This page collects degree of spin polarisation near the Fermi level and net spin moment per atom for 12 crystals of space group P4/mmm. All values come from vdW-DF-cx calculations in SIESTA. All structures come from a prior relaxation with PBEsol.

| crystal | degree of spin polarisation (%) | net moment per atom (μB) |
|---|---|---|
| CaTi3O6 | 72.85 | 0.19 |
| SrTi3O6 | 72.60 | 0.19 |
| Co3Pd | 71.74 | 1.33 |
| Co3Cu | 69.89 | 1.15 |
| FeCo2Pd | 65.57 | 1.60 |
| Fe6AuPt | 62.68 | 2.02 |
| Fe6AgPt | 62.49 | 2.01 |
| BaTi3O6 | 59.93 | 0.17 |
| FeNiPdPt | 58.64 | 1.13 |
| FeCo2Ni | 49.80 | 1.59 |
| Fe6CuPt | 28.64 | 1.90 |
| Co3Ir | 15.18 | 1.01 |

The degree of spin polarisation near the Fermi level ranges from 15.18 % for Co3Ir to 72.85 % for CaTi3O6. The net spin moment per atom does not follow the degree of spin polarisation near the Fermi level in any clear way here. Going down a group in the series CaTi3O6 72.85 %, SrTi3O6 72.60 %, BaTi3O6 59.93 %, the degree of spin polarisation near the Fermi level decreases at every step. A nearly equal degree of spin polarisation near the Fermi level (72.85 % for CaTi3O6, 71.74 % for Co3Pd) does not bring a similar net spin moment per atom here, since the values are 0.19 μB and 1.33 μB.